Mean nearest-neighbour distance, band gap and lattice parameter c computed for crystals of space group R-3c that contain oxygen

For 12 crystals of space group R-3c that contain oxygen, the mean nearest-neighbour distance, band gap and lattice parameter c were calculated at the PW91 level using SIESTA. The results are collected in the following table. The band gaps from PW91 are usually below the measured ones.

```
crystal,mean nearest-neighbour distance (Å),band gap (eV),c (Å)
Sr3LiNbO6,2.172,3.3,11.2703
Sr3LiSbO6,2.195,2.9,11.3803
YAlO3,1.979,5.0,12.7777
AlGaO3,1.870,2.7,13.1523
LiTaO3,1.998,3.1,13.7143
LiNbO3,2.000,2.4,13.7303
TaAgO3,2.096,1.9,13.8291
LaScO3,2.158,4.0,13.9447
Ti2O3,2.016,0.0,14.0067
LaLuO3,2.241,3.8,14.5102
LaYO3,2.272,4.2,14.7244
CaCO3,1.521,5.0,17.2858
```

LaScO3 and Ti2O3 have nearly the same lattice parameter c, 13.9447 Å and 14.0067 Å, but clearly different band gaps: 4.0 eV and 0.0 eV. The lattice parameter c and the band gap show no clear relation in this table.